Crystals of two elements: density, longitudinal speed of sound and shear modulus

r2SCAN+rVV10 calculations in VASP 6.6.1 supply the density, longitudinal speed of sound and shear modulus for the 14 crystals of two elements of this table. The column of mean atomic mass is taken from the formula of each crystal.

```
crystal    structure  mean atomic mass (u)  density (g/cm³)  longitudinal speed of sound (km/s)  shear modulus (GPa)
YSb        rock salt                105.33             5.89                                 4.5                 40.7
Au3Pd          P-6m2                174.33            17.28                                 3.5                 32.1
GaSb     zinc blende                 95.74             5.58                                 4.2                 31.4
ScS        NiAs type                 38.51             3.56                                 7.5                 70.6
EuTe       rock salt                139.78             6.78                                 3.3                 24.8
NbRu3     Cu3Au type                 99.03            11.38                                 6.5                139.5
TaSi2         P6_222                 79.04             9.13                                 6.7                158.8
Cu2O           Pn-3m                 47.70             6.22                                 4.6                  3.6
ScN      zinc blende                 29.48             3.38                                 7.9                 46.6
CdPt3     Cu3Au type                174.41            18.11                                 4.1                 60.8
TaRu3     Cu3Au type                121.04            13.87                                 6.0                140.3
SnS2           Fd-3m                 60.94             4.38                                 4.5                 31.6
PbS        NiAs type                119.63             7.47                                 3.6                 27.6
Al3Ir          P-6m2                 68.29             7.55                                 5.0                 44.8
```

Crystals with a higher mean atomic mass tend to have a lower longitudinal speed of sound, though not in every case. One exception is NbRu3. It has a higher mean atomic mass than SnS2, 99.03 u against 60.94 u, but a higher longitudinal speed of sound, 6.5 km/s against 4.5 km/s. With almost equal mean atomic mass, 121.04 u for TaRu3 and 119.63 u for PbS, the two differ clearly in longitudinal speed of sound: 6.0 km/s against 3.6 km/s. The highest longitudinal speed of sound is found for ScN and the lowest for EuTe, with 7.9 km/s and 3.3 km/s.